Density, maximum zone-centre phonon frequency without LO shift and mean nearest-neighbour distance of crystals that contain manganese from calculation

Collected here are the density, maximum zone-centre phonon frequency without LO shift and mean nearest-neighbour distance of 13 crystals that contain manganese. None of the values is taken from experiment, since each was obtained in a PET-OMat-S calculation with UPET 0.3.1.

```
crystal             density (g/cm³)  max. phonon at Γ, no LO shift (cm⁻¹)  mean nearest-neighbour distance (Å)
MnAu2 (I4/mmm)                 14.7                                   170                                2.784
Mn2CoNiP2 (P2_1/m)              7.1                                   431                                2.247
VMnAg5 (Cm)                     9.0                                   183                                2.859
Mn3Ni5 (Im-3m)                  8.0                                   288                                2.486
MnCo2 (CdI2 type)               9.4                                   313                                2.423
MgMn (CsCl type)                3.9                                   268                                2.804
BaNbMnAs2 (I-4m2)               6.3                                   246                                2.750
MnHO2 (Cmcm)                    3.9                                  1628                                1.584
MnCoB2 (Pmn2_1)                 7.0                                   728                                1.975
Cs2MnCuI6 (P-3m1)               4.7                                   143                                3.105
MnFeNi9Pd (Amm2)                9.0                                   278                                2.487
MnIrB4 (Pmm2)                   9.4                                   910                                1.893
MnCr2Co (P3m1)                  8.1                                   300                                2.470
```

The maximum zone-centre phonon frequency without LO shift of MnHO2, 1628 cm⁻¹, is the highest in the set, whereas that of Cs2MnCuI6, 143 cm⁻¹, is the lowest. On the whole, the mean nearest-neighbour distance is smaller where the maximum zone-centre phonon frequency without LO shift is higher, even if not every pair of crystals follows this pattern. Not all crystals follow the trend, as VMnAg5 and MnAu2 show. The maximum zone-centre phonon frequency without LO shift is higher for VMnAg5 (183 cm⁻¹ versus 170 cm⁻¹), but the mean nearest-neighbour distance of VMnAg5, 2.859 Å, is larger than that of MnAu2, 2.784 Å.